Each of the 7 films with (11-20) faces that contain tellurium below appears with its net spin moment per atom and density of states near the Fermi level, computed with PBE in Quantum ESPRESSO 7.5.

```
crystal          crystal structure                    film  net moment per atom (μB)  DOS within 0.2 eV of the Fermi level (states/eV per atom)
Mn2TeS(11-20)                  R3m                   6.3 Å                       2.3                                                       0.44
MnCrTe2(11-20)                 R3m                   4.4 Å                       2.2                                                       0.60
Fe2TeSe(11-20)               P-6m2                   8.0 Å                       1.8                                                       1.33
MnFeTe2(11-20)               P-3m1                   8.3 Å                       1.7                                                       1.05
MnCdTe2(11-20)               P-3m1                   6.4 Å                       1.2                                                       0.33
CrNiTeSe(11-20)                  –  8 Å, Se at the surface                       0.7                                                       0.74
CrNiTe2(11-20)               P-3m1                   8.0 Å                       0.7                                                       0.77
```

Of all entries, Fe2TeSe(11-20) has the highest density of states near the Fermi level (1.33 states/eV per atom) and MnCdTe2(11-20) the lowest (0.33 states/eV per atom). In this set of crystals, the density of states near the Fermi level does not follow the net spin moment per atom in any clear way. Split by whether they contain manganese, the crystals give mean values of density of states near the Fermi level of 0.60 states/eV per atom for the 4 that do and 0.95 states/eV per atom for those that do not.